Below are the calculated mean nearest-neighbour distance, band gap, ionisation energy and electron affinity of 8 films that contain scandium. All values come from PBE calculations in the unnamed code.

```
crystal,crystal structure,film,mean nearest-neighbour distance (Å),band gap (eV),ionisation energy (eV),electron affinity (eV)
Na3ScCl6(010),P2_1/c,14.4 Å,2.56,3.40,7.1,3.711
ScAl2InO6(001),P2_1/c,10.3 Å,1.86,1.78,6.9,5.132
ScAl3Ga2N6(010),C2/m,8.9 Å,1.98,0.23,4.9,4.702
Sc2AlN3(110),I4/mmm,4.4 Å,2.05,1.12,3.6,2.433
Sc2O3(0001),R-3c,7.2 Å,2.04,4.78,8.2,3.453
Sc3InN4(110),P4/mmm,6.8 Å,2.21,1.08,3.9,2.838
Sc2TaNbO8(010),Cmmm,10.4 Å,1.98,2.00,7.0,5.029
ScPO4(100),I-4,14.3 Å,1.61,2.74,6.8,4.084
```

- In general, the mean nearest-neighbour distance is smaller where the electron affinity is larger.
- Na3ScCl6(010) and Sc2AlN3(110) run against this tendency. The electron affinity is 3.711 eV for Na3ScCl6(010) and 2.433 eV for Sc2AlN3(110), but the mean nearest-neighbour distance of Na3ScCl6(010), 2.56 Å, is larger than that of Sc2AlN3(110), 2.05 Å.
- The mean nearest-neighbour distance ranges from 1.61 Å for ScPO4(100) to 2.56 Å for Na3ScCl6(010).